# Crystals that contain caesium: band gaps

For 9 crystals that contain caesium, the band gaps were calculated with PBEsol in FLEUR, and the results are collected below. The mean atomic mass in the table is not a result of the calculations but follows directly from the formula.

| crystal | structure | band gap (eV) | mean atomic mass (u) |
|---|---|---|---|
| CsPbCl3 | Amm2 | 2.069 | 89.3 |
| Cs2Mg5Sn3 | I4/mmm | 0.000 | 74.3 |
| Cs2InAuBr6 | Fm-3m | 0.000 | 105.7 |
| CsLaSi4 | C222_1 | 0.000 | 64.0 |
| Cs2GeSnBr6 | P4/m | 0.213 | 93.7 |
| CsPbCl3 | R3m | 1.830 | 89.3 |
| Cs2WI6 | Fm-3m | 0.000 | 134.6 |
| CsCu2Br3 | Cmcm | 1.739 | 83.3 |
| Cs3CuO | P6_3/mmc | 1.569 | 95.7 |

In this table, the band gap and the mean atomic mass show no clear relation to each other.